Point defects in crystals that contain gallium: defect formation energy and maximum gap near the Fermi level

For 12 point defects in crystals that contain gallium, the table gives the defect formation energy and maximum gap near the Fermi level as calculated with r2SCAN in the unnamed code.

```
crystal,crystal structure,defect,defect formation energy (eV),max. gap near the Fermi level (eV)
GaAlN2,Cm,"Ga-on-Al antisite (site 2 of 3), cell of 36 atoms",2.0,3.40
LuGaIn2O6,R3,"Lu interstitial, cell of 41 atoms",1.8,2.22
Sc2AlGaO6,Cm,"O vacancy (next to 2 Al and 1 Sc), cell of 29 atoms",6.2,2.07
ScAl2GaN4,Pm,"N interstitial, cell of 33 atoms",3.1,1.73
YGa2N3,P3m1,"Y vacancy, cell of 23 atoms",4.6,1.11
ScGa5N6,R3,"N interstitial, cell of 25 atoms",3.3,0.71
Ga3InAs4,Amm2,"Ga vacancy (site 2 of 2), cell of 31 atoms",3.7,0.65
Ga2HgSe4,I-4,"Se-on-Ga antisite (site 2 of 2), cell of 35 atoms",3.6,0.60
Sc3AlGaN5,Cm,"N vacancy (next to 1 Al and 5 Sc), cell of 29 atoms",4.3,0.44
Ga2AsP,P-4m2,"As-on-Ga antisite, cell of 32 atoms",2.7,0.43
Ga2SbAs,P-4m2,"Sb vacancy, cell of 31 atoms",2.7,0.36
GaSb3Te2Se4,–,"Te-on-Sb antisite (next to 6 Se), sheet, cell of 20 atoms",1.3,0.30
```

In this table, no clear link between the maximum gap near the Fermi level and the defect formation energy can be seen. Splitting the table, the 4 crystals that contain scandium give a mean defect formation energy of 4.2 eV and the remaining ones 2.8 eV. Of all the crystals listed, the O vacancy in Sc2AlGaO6 has the highest defect formation energy (6.2 eV) and the Te-on-Sb antisite in GaSb3Te2Se4 the lowest (1.3 eV).

Defect energies in this section assume neutral defects and atoms exchanged with the pure elements.